Crystals of space group Pmm2 that contain nitrogen: lattice parameter a and lattice parameter b

The table below lists the lattice parameter a and lattice parameter b of 9 crystals of space group Pmm2 that contain nitrogen. All values were calculated with MS2 in VASP 6.6.1.

\begin{tabular}{lrr}
\hline
crystal & a (Å) & b (Å) \\
\hline
Al3InP3N & 3.7654 & 3.7687 \\
Al2In2PN3 & 3.4160 & 3.5406 \\
Al2Ga2PN3 & 3.3128 & 3.3294 \\
GaInSbN & 3.2638 & 4.2462 \\
AlGaSbN & 3.2256 & 4.0504 \\
Hf2TeN & 3.2195 & 3.3531 \\
Hf2SeN & 3.1501 & 3.2663 \\
Hf2SN & 3.0983 & 3.2134 \\
Al2B2PN3 & 2.8189 & 2.9770 \\
\hline
\end{tabular}

- Among these crystals, the lattice parameter a is largest for Al3InP3N, where it reaches 3.7654 Å. It is smallest for Al2B2PN3, at 2.8189 Å.
- There is a tendency in the table: where the lattice parameter a is larger, the lattice parameter b is usually larger as well. It is a tendency, not a strict law, so some crystals may not follow it.
- One exception is given by Al3InP3N and GaInSbN, with values of lattice parameter a of 3.7654 Å and 3.2638 Å and values of lattice parameter b of 3.7687 Å and 4.2462 Å. Here the crystal with the larger lattice parameter a, Al3InP3N, has the smaller lattice parameter b.